Nickel-doped crystals, computed distance to the site's neighbours and substitution energy

The table lists distance to the site's neighbours and substitution energy for 16 nickel-doped crystals, calculated with PBE in VASP.

\begin{tabular}{lrrrr}
\hline
crystal & crystal structure & defect & mean distance to neighbours (Å) & substitution energy (eV) \\
\hline
MgZnO2 & Pmn2\_1 & Ni-doped, cell of 32 atoms & 1.999 & 2.2 \\
MgCuAs & P4/nmm & Ni-doped, cell of 24 atoms & 2.718 & -0.3 \\
LuFe2 & cubic Laves & Ni-doped, cell of 24 atoms & 2.563 & -0.5 \\
CuAgS & Cmcm & Ni-doped, cell of 24 atoms & 2.215 & 0.2 \\
Al3Rh & P4/mmm & Ni-doped, cell of 32 atoms & 2.646 & 0.7 \\
HfPtSi & Pnma & Ni-doped, cell of 24 atoms & 2.426 & 0.6 \\
CoSi & P2\_13 & Ni-doped, cell of 32 atoms & 2.545 & 0.2 \\
Ti3Ir & Pm-3n & Ni-doped, cell of 32 atoms & 2.789 & 1.6 \\
MgCu2 & cubic Laves & Ni-doped, cell of 24 atoms & 2.479 & -0.1 \\
MgAl2 & Cmcm & Ni-doped, cell of 36 atoms & 3.003 & -0.7 \\
LaFeSi & P4/nmm & Ni-doped, cell of 24 atoms & 2.378 & -0.5 \\
CoSi2 & fluorite & Ni-doped, cell of 24 atoms & 2.348 & 0.1 \\
Be2Cu & cubic Laves & Ni-doped, cell of 24 atoms & 2.489 & -0.7 \\
V3Co & Pm-3n & Ni-doped, cell of 32 atoms & 2.613 & 0.2 \\
PdPb2 & I4/mcm & Ni-doped, cell of 24 atoms & 2.945 & 0.9 \\
Fe6PdPt & P4/mmm & Ni-doped, cell of 32 atoms & 2.570 & 0.6 \\
\hline
\end{tabular}

Distance to the site's neighbours ranges from 1.999 Å for Ni-doped MgZnO2 to 3.003 Å for Ni-doped MgAl2. Within these crystals, substitution energy says little about distance to the site's neighbours.